Band gaps of crystals of space group P4/mmm

Here we have 12 crystals of space group P4/mmm, and the table gives their band gaps as we calculate them with mBJ in VASP 6.6.1. We take the crystal structures as relaxed beforehand with r2SCAN, and compute everything here on top of them. We don't compute the mean atomic mass. It follows directly from the chemical formula.

```
crystal,mean atomic mass (u),band gap (eV)
GeSn3Se4,93,0.000
ZrHfPb2O6,78,3.560
ZrTiPb2O6,65,2.413
Ba2ZrHfO6,64,4.269
Ba2HfTiO6,60,2.722
Ba2ScTaO6,60,2.258
Ba2TiSnO6,54,3.256
Sr3Zr2PbO9,53,1.817
CaZr2PbO6,53,3.971
BaSc2HfO6,50,2.626
Sr2Ti3PbO9,45,2.761
BaSrTi2O6,42,2.731
```

In this table, band gap and mean atomic mass don't track each other in any clear way. Ba2ZrHfO6 has the largest band gap in the table, 4.269 eV, and GeSn3Se4 has the smallest, 0.000 eV.